## Crystals of space group P3m1, density of states near the Fermi level, volume per atom and formation energy

This page lists the density of states near the Fermi level, volume per atom and formation energy of 8 crystals of space group P3m1. I calculated all values with PBE in SIESTA 5.4.2.

```
crystal      DOS within 0.2 eV of the Fermi level (states/eV per atom)  volume per atom (Å³)  formation energy (eV/atom)
Ga4AsN3                                                            0.1                 14.56                       -0.27
Si3Ge4Pb                                                           0.1                 24.93                        0.16
PtTeSe                                                             0.3                 24.16                       -0.27
CoCu2AuSn4                                                         0.4                 19.64                        0.03
Al4Ni3Cu2Ir                                                        0.5                 14.12                       -0.36
CoPtAsI                                                            0.6                 19.52                        0.11
Cr3Al2WC2                                                          0.8                 11.79                       -0.15
Co7SiGe                                                            1.2                 11.23                       -0.11
```

I see a general tendency for a larger volume per atom to go with a lower density of states near the Fermi level. One case against the trend: for CoCu2AuSn4 the volume per atom is 19.64 Å³ and the density of states near the Fermi level is 0.4 states/eV per atom, for Ga4AsN3 the volume per atom is 14.56 Å³ and the density of states near the Fermi level is 0.1 states/eV per atom. The larger volume per atom here comes with the higher density of states near the Fermi level. Of all entries, Si3Ge4Pb has the largest volume per atom, at 24.93 Å³, and Co7SiGe has the smallest, at 11.23 Å³.

Not every crystal here is known to be makeable. Calculations like these don't answer that question, and some of the crystals exist only on paper.